Calculated work function and density of states near the Fermi level of films with (010) faces

This table gives calculated values of the work function and density of states near the Fermi level for 14 films with (010) faces. The calculations were carried out with LDA in SIESTA 5.4.2. All structures had first been relaxed using PBE, and these calculations start from the relaxed geometries.

| crystal | crystal structure | film | work function (eV) | DOS within 0.2 eV of the Fermi level (states/eV per atom) |
|---|---|---|---|---|
| ZrHfTiN3(010) | Imm2 | 9.0 Å | 2.6 | 0.463 |
| ScNbSi2(010) | Pmc2_1 | 10.4 Å | 3.6 | 0.690 |
| CaZrGa2Pb2(010) | Amm2 | 6.5 Å | 3.8 | 0.569 |
| CoCuSi2(010) | Pmc2_1 | 17.3 Å | 4.1 | 0.442 |
| PdSn(010) | Pnma | 6.0 Å | 4.4 | 0.553 |
| TaVH(010) | Fdd2 | 9.1 Å | 4.4 | 0.678 |
| Nb2VSn(010) | Ama2 | 7.3 Å | 4.5 | 1.155 |
| TaWMo(010) | Fmm2 | 9.2 Å | 4.5 | 0.728 |
| Pd2SiGe(010) | Pmc2_1 | 18.8 Å | 4.6 | 0.386 |
| NiPtGe2(010) | P2_1/m | 5.5 Å | 4.8 | 0.561 |
| Fe3Co(010) | – | 8 Å, Co at the surface | 4.8 | 0.962 |
| W2Si2GeC(010) | – | 8 Å, C at the surface | 4.8 | 0.700 |
| Li2CrO3(010) | Cc | 12.7 Å | 5.0 | 0.390 |
| Al6CoIr5(010) | Cmmm | 12.7 Å | 5.1 | 0.336 |

Among the crystals in the table, Nb2VSn(010) has the highest density of states near the Fermi level, at 1.155 states/eV per atom, and Al6CoIr5(010) the lowest, at 0.336 states/eV per atom. No clear connection between the density of states near the Fermi level and the work function can be seen among these crystals. Little separates ScNbSi2(010) and W2Si2GeC(010) in density of states near the Fermi level (0.690 states/eV per atom and 0.700 states/eV per atom), but their work function clearly differs, at 3.6 eV and 4.8 eV respectively.